Calculated volume per atom and density of crystals that contain tellurium

The following 20 crystals that contain tellurium are listed with their volume per atom and density, as calculated with PET-OMAD-S+D3(BJ) in the program UPET. Mean atomic masses are given for reference. They follow from the chemical formulas and are not results of the calculations.

```
crystal              volume per atom (Å³)  mean atomic mass (u)  density (g/cm³)
Bi3Te2Se (P3m1)                    30.140                   160            8.825
Hg2TeSe (R3m)                      30.600                   152            8.245
CdPbTeSe (P3m1)                    35.717                   132            6.116
Bi2TeSeS (R3m)                     27.305                   131            7.986
SrHfSb2Te2 (P4mm)                  26.151                   127            8.094
Bi2Sb2Te2Se3S (R3m)                26.775                   119            7.353
WTeS (P-3m1)                       19.622                   114            9.690
WTeS (R3m)                         19.213                   114            9.896
W2Mo2Te5SeS2 (Pm)                  20.886                   112            8.883
Sb4Te3Se2S (Cm)                    26.745                   106            6.580
Cd3Te2S (Imm2)                     29.659                   104            5.827
ZnCd3Te2Se2 (Pm)                   28.517                   102            5.938
WMoTe2S2 (P3m1)                    19.380                   100            8.555
ZnCdTeSe (R3m)                     27.067                    96            5.895
Mg2Cd2Te3Se (C2)                   30.801                    92            4.955
Zn5Te2Se2S (R3m)                   23.107                    77            5.548
NaAsTeSe (P3m1)                    31.598                    76            4.000
Zn2Cd2TeS3 (P3m1)                  23.111                    72            5.204
Al3GaTe2SeS (P3m1)                 25.073                    65            4.279
Mg4TeSe2S (Pmm2)                   25.884                    52            3.326
```

On the whole, the mean atomic mass and the density rise together: where the mean atomic mass is higher, the density is mostly higher too. One counterexample is CdPbTeSe, whose mean atomic mass of 132 u is higher than that of W2Mo2Te5SeS2 (112 u), although its density, 6.116 g/cm³, is lower than the 8.883 g/cm³ of W2Mo2Te5SeS2. The lower density of CdPbTeSe comes from the room its atoms occupy. Its volume per atom is 35.717 Å³, compared with 20.886 Å³ for W2Mo2Te5SeS2, and this more than offsets the heavier atoms, because density is mean atomic mass over volume per atom.